## Table of c-axis product of resistivity and mean free path, mean nearest-neighbour distance and density for crystals that contain rhodium

We now look at 11 crystals that contain rhodium. Their c-axis product of resistivity and mean free path, mean nearest-neighbour distance and density, as given below, come from PBEsol calculations carried out in the unnamed code.

```json
[
  {"crystal": "AlRhRuMo", "structure": "P4mm", "c-axis product of resistivity and mean free path (×10⁻¹⁶ Ω m²)": 9.269, "mean nearest-neighbour distance (Å)": 2.59, "density (g/cm³)": 9.876},
  {"crystal": "RhRu5", "structure": "R32", "c-axis product of resistivity and mean free path (×10⁻¹⁶ Ω m²)": 4.371, "mean nearest-neighbour distance (Å)": 2.63, "density (g/cm³)": 12.618},
  {"crystal": "Al2PtRh", "structure": "P4/mmm", "c-axis product of resistivity and mean free path (×10⁻¹⁶ Ω m²)": 24.797, "mean nearest-neighbour distance (Å)": 2.61, "density (g/cm³)": 10.640},
  {"crystal": "TiTaRhRu", "structure": "P4mm", "c-axis product of resistivity and mean free path (×10⁻¹⁶ Ω m²)": 7.040, "mean nearest-neighbour distance (Å)": 2.64, "density (g/cm³)": 12.090},
  {"crystal": "TaAl3Rh2", "structure": "P4mm", "c-axis product of resistivity and mean free path (×10⁻¹⁶ Ω m²)": 19.043, "mean nearest-neighbour distance (Å)": 2.56, "density (g/cm³)": 8.990},
  {"crystal": "CuRh2", "structure": "I4/mmm", "c-axis product of resistivity and mean free path (×10⁻¹⁶ Ω m²)": 5.357, "mean nearest-neighbour distance (Å)": 2.62, "density (g/cm³)": 11.527},
  {"crystal": "NbAlRhMo", "structure": "P4mm", "c-axis product of resistivity and mean free path (×10⁻¹⁶ Ω m²)": 15.121, "mean nearest-neighbour distance (Å)": 2.66, "density (g/cm³)": 8.725},
  {"crystal": "Pt2RhIr", "structure": "P3m1", "c-axis product of resistivity and mean free path (×10⁻¹⁶ Ω m²)": 7.311, "mean nearest-neighbour distance (Å)": 2.68, "density (g/cm³)": 19.688},
  {"crystal": "TaRhW2", "structure": "P4/mmm", "c-axis product of resistivity and mean free path (×10⁻¹⁶ Ω m²)": 6.873, "mean nearest-neighbour distance (Å)": 2.68, "density (g/cm³)": 17.204},
  {"crystal": "LaRh2B2C", "structure": "I4/mmm", "c-axis product of resistivity and mean free path (×10⁻¹⁶ Ω m²)": 18.591, "mean nearest-neighbour distance (Å)": 1.94, "density (g/cm³)": 8.254},
  {"crystal": "NbAlRhW", "structure": "P4mm", "c-axis product of resistivity and mean free path (×10⁻¹⁶ Ω m²)": 17.429, "mean nearest-neighbour distance (Å)": 2.67, "density (g/cm³)": 11.044}
]
```

For the c-axis product of resistivity and mean free path, the two extremes are Al2PtRh, at 24.797 ×10⁻¹⁶ Ω m², and RhRu5, at 4.371 ×10⁻¹⁶ Ω m². There is a general tendency for the c-axis product of resistivity and mean free path to be smaller in crystals whose density is higher. An exception appears with Al2PtRh and NbAlRhMo. The c-axis product of resistivity and mean free path of Al2PtRh is larger (24.797 ×10⁻¹⁶ Ω m², against 15.121 ×10⁻¹⁶ Ω m² for NbAlRhMo), even though Al2PtRh has the higher density (10.640 g/cm³, against 8.725 g/cm³). The 5 crystals that contain aluminium have a mean c-axis product of resistivity and mean free path of 17.132 ×10⁻¹⁶ Ω m², while the others have a mean of 8.257 ×10⁻¹⁶ Ω m².